Young's modulus and transverse speed of sound of crystals that contain antimony

For 6 crystals that contain antimony the calculated Young's modulus and transverse speed of sound are given below. The calculations used revPBE+D3(BJ) and were run in CP2K 2026.2.

| crystal | structure | Young's modulus (GPa) | transverse speed of sound (km/s) |
|---|---|---|---|
| AlSb | wurtzite | 77.68 | 2.64 |
| InAlSb2 | P-4m2 | 63.73 | 2.20 |
| B3SbP2 | Imm2 | 322.65 | 5.54 |
| AlIn2Sb3 | P3m1 | 59.11 | 2.08 |
| B3SbAs2 | Imm2 | 270.18 | 4.53 |
| AlBSb2 | P-4m2 | 114.63 | 3.00 |

- The transverse speed of sound is highest for B3SbP2, with 5.54 km/s, and lowest for AlIn2Sb3, with 2.08 km/s.
- Transverse speed of sound and Young's modulus put the crystals in precisely the same order.
- Taking the 3 crystals that contain boron separately, their mean transverse speed of sound comes to 4.36 km/s, while the others average 2.31 km/s.